Here are 12 oxygen vacancies. The columns show gap between filled and empty levels and outward shift of the neighbours. These are calculated values. The method is PBE, and the program is VASP 6.6.1.

```
crystal    crystal structure                                               defect  gap between filled and empty levels (eV)  mean outward shift of neighbours (Å)
MgZn2O3                 P3m1            O vacancy (site 2 of 6), cell of 35 atoms                                     0.000                                  0.02
Ba2ZrHfO6             P4/mmm  O vacancy (next to 1 Hf and 1 Zr), cell of 29 atoms                                     0.000                                  0.01
HfWO5                   Pmma            O vacancy (site 4 of 4), cell of 27 atoms                                     0.000                                  0.04
Tl2O3                   R-3c                          O vacancy, cell of 29 atoms                                     0.000                                  0.03
BaSnO3      cubic perovskite                          O vacancy, cell of 39 atoms                                     0.182                                  0.00
Be4TeO7                F-43m            O vacancy (4-fold site), cell of 47 atoms                                     0.314                                 -0.03
GeO2                P4_2/mnm                          O vacancy, cell of 23 atoms                                     1.123                                 -0.04
Sc2GaInO6              P-3m1  O vacancy (next to 3 Ga and 1 Sc), cell of 29 atoms                                     1.476                                  0.30
ZnO                 wurtzite                          O vacancy, cell of 35 atoms                                     1.581                                 -0.18
MgZn5O6                   Cm            O vacancy (site 3 of 6), cell of 35 atoms                                     1.799                                 -0.19
SiGeO4                   I-4                          O vacancy, cell of 29 atoms                                     4.255                                 -0.29
SiO2                      Cm           O vacancy (site 8 of 14), cell of 35 atoms                                     5.210                                 -0.35
```

Compare the outward shift of the neighbours with the gap between filled and empty levels. Crystals with a larger outward shift of the neighbours mostly have a smaller gap between filled and empty levels. This is a tendency, not a rule. The O vacancy in Sc2GaInO6 and the O vacancy in Ba2ZrHfO6 break this trend. The O vacancy in Sc2GaInO6 has the larger outward shift of the neighbours of the two, 0.30 Å against 0.01 Å. Yet its gap between filled and empty levels is larger: 1.476 eV against 0.000 eV.